Below are mean nearest-neighbour distance and density of 11 crystals that contain cobalt. All values come from r2SCAN calculations run in the unnamed plane-wave code.

| crystal | mean nearest-neighbour distance (Å) | density (g/cm³) |
|---|---|---|
| CoW (Pmma) | 2.5760 | 15.7 |
| Ta3Nb3Co4Cu2 (I4/mmm) | 2.6563 | 11.6 |
| CoSnPb (Ima2) | 2.7412 | 11.0 |
| Nb6CoRh (P-4m2) | 2.6177 | 9.0 |
| MnFeCoNi (P4mm) | 2.4688 | 8.0 |
| ZrCo6Si3Ge3 (P-6m2) | 2.3777 | 7.7 |
| CoB (Cmcm) | 1.9427 | 7.6 |
| CoNi2B3 (Cmcm) | 1.9262 | 7.4 |
| CoNiAsP (P-3m1) | 2.3268 | 7.2 |
| TiVCo2Si2 (Pmn2_1) | 2.3417 | 6.2 |
| Co2Ni2Si7Sn (Fmm2) | 2.3034 | 5.6 |

The mean nearest-neighbour distance ranges from 1.9262 Å for CoNi2B3 to 2.7412 Å for CoSnPb. Where the mean nearest-neighbour distance is larger, the density is higher in most cases. The comparison between TiVCo2Si2 and CoB breaks the pattern. The mean nearest-neighbour distance is 2.3417 Å for TiVCo2Si2 and 1.9427 Å for CoB, but the density of TiVCo2Si2, 6.2 g/cm³, is lower than the 7.6 g/cm³ found for CoB.